For 9 crystals of four elements, the longitudinal speed of sound, minimum optical phonon frequency, Poisson's ratio and formation energy were calculated with PET-OMat-S+D3(BJ) in UPET 0.3.1, and the results are collected in the table.

```
crystal	longitudinal speed of sound (km/s)	min. optical phonon at Γ (cm⁻¹)	Poisson's ratio	formation energy (eV/atom)
GaSb3Te5Se (Pm)	2.82	33	0.319	-0.1722
ZnIn4CdSe8 (C2)	3.20	30	0.286	-0.5543
In4BSb3As2 (Cm)	3.89	33	0.297	0.0731
MgCd4TeS4 (I-4m2)	3.98	26	0.379	-0.7599
Hf2AgIrSn2 (R3m)	4.08	68	0.319	-0.4645
Zn4TeSe2S (P-42m)	4.31	61	0.308	-0.6129
Al3In2SbAs4 (R3m)	4.63	33	0.285	-0.2117
ZrTiCo2As2 (P-4m2)	6.18	147	0.257	-0.8855
Y2Sc2InN5 (R3m)	7.51	87	0.236	-1.5641
```

On the whole, the crystals whose formation energy is higher are those whose longitudinal speed of sound is lower. The trend does not hold everywhere. Compared with MgCd4TeS4, Al3In2SbAs4 has a higher formation energy (-0.2117 eV/atom against -0.7599 eV/atom), but its longitudinal speed of sound is higher (4.63 km/s against 3.98 km/s).

Grouping the table shows a mean formation energy of -0.1036 eV/atom among the 3 crystals that contain antimony and of -0.8069 eV/atom among the remainder. The formation energy ranges from -1.5641 eV/atom for Y2Sc2InN5 to 0.0731 eV/atom for In4BSb3As2.